# Values of minimum optical phonon frequency, transverse speed of sound, effective electron mass and mean nearest-neighbour distance for crystals that contain iodine

The minimum optical phonon frequency, transverse speed of sound, effective electron mass and mean nearest-neighbour distance shown here for 11 crystals that contain iodine come from PBEsol calculations run in the unnamed plane-wave code.

| crystal | structure | min. optical phonon at Γ (cm⁻¹) | transverse speed of sound (km/s) | electron mass (mₑ) | mean nearest-neighbour distance (Å) |
|---|---|---|---|---|---|
| FePI | Pmn2_1 | 117 | 3.233 | 1.509 | 2.34 |
| Th2PIO2 | P4mm | 65 | 2.232 | 0.313 | 2.60 |
| BaInIO2 | Cmcm | 50 | 1.756 | 0.357 | 2.43 |
| RbAg2I3 | Cmcm | 19 | 1.082 | 0.253 | 2.97 |
| K3I2Cl | P-3m1 | 44 | 1.559 | 0.358 | 3.34 |
| RbLuAsI | R3m | 57 | 1.674 | 0.704 | 3.02 |
| KAg2I3 | Cmcm | 21 | 1.106 | 0.254 | 2.95 |
| ScI3O9 | P6_3 | 51 | 1.932 | 1.114 | 1.85 |
| Cu2HIO | Pnma | -44 | 1.493 | 0.213 | 1.73 |
| Na2HIO | Pnma | 26 | 1.403 | 0.387 | 1.89 |
| In4I2BrCl | Cm | 22 | 1.298 | 0.184 | 3.06 |

The transverse speed of sound ranges from 1.082 km/s for RbAg2I3 up to 3.233 km/s for FePI. In most cases, the crystals with a higher minimum optical phonon frequency also show a higher transverse speed of sound. KAg2I3 and Cu2HIO go against the trend. With 21 cm⁻¹ against -44 cm⁻¹, KAg2I3 has the higher minimum optical phonon frequency, yet its transverse speed of sound of 1.106 km/s is lower than the 1.493 km/s of Cu2HIO. A negative frequency in this table stands for an imaginary one, so the structure is not stable in this form.